This entry holds the work function and surface energy of 15 films with (100) faces, as calculated with PBE in GPAW 26.7.0.

| crystal | crystal structure | film | work function (eV) | surface energy (J/m²) |
|---|---|---|---|---|
| InAu3(100) | Pmmn | 9.6 Å | 4.81 | 0.63 |
| PtGe(100) | Pnma | 11.7 Å | 4.75 | 1.26 |
| W2Mo(100) | Cmmm | 9.0 Å | 4.74 | 3.14 |
| NbP(100) | I4_1md | 10.0 Å | 4.62 | 2.64 |
| Co3PdGe4(100) | C2/m | 11.6 Å | 4.57 | 1.73 |
| GaAu(100) | Pnma | 6.2 Å | 4.34 | 0.71 |
| FeCoPd(100) | I4mm | 7.0 Å | 4.33 | 1.92 |
| AlNiCu(100) | Imm2 | 6.8 Å | 4.33 | 1.84 |
| Mo2SiGe(100) | P2_1 | 4.9 Å | 4.19 | 1.81 |
| Ta3B2(100) | P4/mbm | 6.2 Å | 4.15 | 3.31 |
| AlGa(100) | Aem2 | 9.1 Å | 4.13 | 0.61 |
| TaNbN2(100) | Imm2 | 4.4 Å | 4.01 | 3.02 |
| MgAl2(100) | Cmcm | 4.2 Å | 3.90 | 0.84 |
| LaIr2As2(100) | P4/nmm | 6.5 Å | 3.87 | 1.01 |
| LiCu3(100) | I4/mmm | 9.1 Å | 3.75 | 1.08 |

Of all entries, InAu3(100) shows the largest work function (4.81 eV) and LiCu3(100) the smallest (3.75 eV). In this table I see no clear relation between work function and surface energy. A pair close in work function but not in surface energy is PtGe(100) and W2Mo(100): work function 4.75 eV and 4.74 eV, surface energy 1.26 J/m² and 3.14 J/m².